### A computational survey of Debye temperature, formation energy, density and longitudinal speed of sound in crystals of three elements

I calculated the Debye temperature, formation energy, density and longitudinal speed of sound of 9 crystals of three elements with SevenNet-l3i5 in SevenNet and list the results in the table below.

```
crystal      structure  elastic Debye temperature (K)  formation energy (eV/atom)  density (g/cm³)  longitudinal speed of sound (km/s)
W5SiB2          I4/mcm                          363.9                      -0.288           15.583                               5.478
PtIrSi    half-Heusler                          239.8                      -0.641           14.899                               4.448
HfFe2W          P4/mmm                          244.4                      -0.073           13.463                               4.289
NbW2C3              Cm                          545.6                      -0.162           12.717                               6.435
Ta2Nb3N5          C2/m                          410.1                      -0.932           10.713                               5.973
ScTaFe2        Heusler                          310.9                      -0.249            9.622                               4.994
ZnGaCu2         P4/mmm                          188.8                      -0.089            8.129                               3.999
Ti2NbN3          P-3m1                          660.6                      -1.494            6.337                               8.311
Ti2Cr2C3          C2/m                          613.5                      -0.558            5.337                               7.490
```

At the upper end of the Debye temperature values lies Ti2NbN3 with 660.6 K. At the lower end lies ZnGaCu2 with 188.8 K. Crystals with a higher longitudinal speed of sound tend to have a higher Debye temperature as well. Compare PtIrSi and HfFe2W. The longitudinal speed of sound of PtIrSi is higher (4.448 km/s against 4.289 km/s), but its Debye temperature is lower (239.8 K against 244.4 K), contrary to the tendency. The 3 crystals that contain niobium have a mean Debye temperature of 538.8 K, against 326.9 K for the rest.